Table of degree of spin polarisation near the Fermi level and density for crystals that contain oxygen

The values below are calculated, not measured. They give the degree of spin polarisation near the Fermi level and density of 15 crystals that contain oxygen, from PBE runs in the unnamed plane-wave code.

| crystal | degree of spin polarisation (%) | density (g/cm³) |
|---|---|---|
| Cr2GaAuO4 (C2/m) | 27.37 | 7.5 |
| CdCu2SnO4 (P-3m1) | 42.62 | 5.8 |
| La2ScFeO6 (P4/mmm) | 77.30 | 6.3 |
| NaCa2OsO6 (Fm-3m) | 29.79 | 5.0 |
| MgCuO2 (Pmn2_1) | 62.27 | 4.1 |
| CrAsO4 (I-4) | 100.00 | 3.0 |
| TiTaO4 (P-4m2) | 83.68 | 7.7 |
| YTiAl2O6 (P4/mmm) | 99.90 | 4.8 |
| Ba2TaRuO6 (P4/mmm) | 37.89 | 7.9 |
| HfTi2PbO6 (R32) | 50.92 | 7.9 |
| La2AlRuO6 (I4/m) | 92.46 | 7.0 |
| La2CoSnO6 (Fm-3m) | 84.33 | 7.0 |
| NaFeO2 (R-3m) | 1.61 | 4.2 |
| Ba2NaOsO6 (Fm-3m) | 42.51 | 6.6 |
| Fe2SnPbO6 (P4/mmm) | 3.96 | 7.7 |

The degree of spin polarisation near the Fermi level does not follow the density in any clear way here. Of all crystals here, CrAsO4 has the highest degree of spin polarisation near the Fermi level. Its value is 100.00 %. The lowest degree of spin polarisation near the Fermi level belongs to NaFeO2, with 1.61 %. Split the table in two. The 3 crystals that contain sodium have a mean degree of spin polarisation near the Fermi level of 24.64 %. The remaining ones average 63.56 %.